The table lists 8 point defects in crystals that contain oxygen with their maximum gap near the Fermi level, maximum atomic spin moment and change in volume per atom. Every value comes from my PBE calculations in the unnamed plane-wave code.

| crystal | crystal structure | defect | max. gap near the Fermi level (eV) | max. spin moment of an atom (μB) | change in volume (%) |
|---|---|---|---|---|---|
| Y2Si2O7 | P2_1/m | Ba-doped, cell of 44 atoms | 5.0 | 0.174 | 4.326 |
| Sr3As2O8 | R-3m | Ge-doped, cell of 26 atoms | 3.8 | 0.176 | 0.572 |
| SiO2 | C2 | Sb-doped, cell of 24 atoms | 3.0 | 0.194 | 0.725 |
| YTaO4 | P2/c | 6.25% N | 2.7 | 0.541 | 0.894 |
| TiO2 | P3_121 | N-doped, cell of 27 atoms | 1.9 | 0.561 | 0.902 |
| Ta2O5 | Cmmm | 3.33% N | 1.3 | 0.510 | 0.404 |
| MgZn2O3 | Cmc2_1 | 4.17% N | 1.1 | 0.467 | 0.200 |
| SrMn2O4 | I4_1/a | Ni-doped, cell of 28 atoms | 0.8 | 2.969 | -0.503 |

- I get the largest change in volume per atom for Ba-doped Y2Si2O7 (4.326 %) and the smallest change in volume per atom for Ni-doped SrMn2O4 (-0.503 %).
- Where the maximum gap near the Fermi level is larger, the change in volume per atom is mostly larger as well.
- Ge-doped Sr3As2O8 and N-doped TiO2 don't fit the trend. Although Ge-doped Sr3As2O8 has the larger maximum gap near the Fermi level (3.8 eV versus 1.9 eV), its change in volume per atom is smaller: 0.572 % against 0.902 %.